# Calculated lattice parameter a and density for crystals of space group R3c

We calculated the lattice parameter a and density of 9 crystals of space group R3c. The method was PET-OMAD-S+D3(BJ). The program was UPET. The results are collected in the table below.

```
crystal  a (Å)  density (g/cm³)
MgGeSe3  6.546              5.2
ScInO3   5.384              5.8
AlBiO3   5.327              8.8
ZnSnO3   5.258              6.9
GaInO3   5.244              7.1
LuAlO3   5.185              8.4
AlInO3   5.130              6.3
LiTaO3   5.088              7.7
AlGaO3   4.868              5.4
```

Next, compare the lattice parameter a with the density. In this table, the two show no clear relation. A similar lattice parameter a does not mean a similar density. LuAlO3 has 5.185 Å and AlInO3 has 5.130 Å. Yet their density values are 8.4 g/cm³ and 6.3 g/cm³. Let us start with the lattice parameter a. MgGeSe3 has the largest lattice parameter a in the table, at 6.546 Å. AlGaO3 has the smallest, at 4.868 Å.